Point defects in crystals that contain boron and their computed change in volume per atom, distance to the site's neighbours and density of states near the Fermi level

The table below covers 11 point defects in crystals that contain boron. For each one it gives the change in volume per atom, distance to the site's neighbours and density of states near the Fermi level as I computed them with r2SCAN+SOC in the unnamed plane-wave code.

| crystal | crystal structure | defect | change in volume (%) | mean distance to neighbours (Å) | DOS within 0.4 eV of the Fermi level (states/eV per atom) |
|---|---|---|---|---|---|
| WB2 | P6_3/mmc | 12.5% Ga | 11.352 | 2.127 | 0.354 |
| Ta5B6 | Cmmm | 16.7% N | 3.295 | 2.144 | 0.251 |
| VB2 | P6/mmm | Ta-doped, cell of 24 atoms | 2.599 | 2.342 | 0.378 |
| VMoB4 | Pmmm | Nb-doped, cell of 24 atoms | 2.236 | 2.390 | 0.429 |
| YB4 | P4/mbm | La-doped, cell of 40 atoms | 1.373 | 2.854 | 0.115 |
| W2B | I4/mcm | Nb-doped, cell of 24 atoms | 0.679 | 2.781 | 0.484 |
| ReB2 | P6_3/mmc | Ti-doped, cell of 24 atoms | 0.492 | 2.273 | 0.213 |
| NbB2 | P6/mmm | W-doped, cell of 54 atoms | -0.344 | 2.432 | 0.341 |
| HfB2 | P6/mmm | Ta-doped, cell of 24 atoms | -1.170 | 2.486 | 0.129 |
| Mo5B6 | Cmmm | 20% V | -2.333 | 2.293 | 0.391 |
| ZrB2 | P6/mmm | V-doped, cell of 24 atoms | -2.744 | 2.484 | 0.172 |

Of all the entries, Nb-doped W2B comes out with the highest density of states near the Fermi level (0.484 states/eV per atom), while the lowest density of states near the Fermi level belongs to La-doped YB4 (0.115 states/eV per atom). I can't see any clear relation between the density of states near the Fermi level and the change in volume per atom in this table.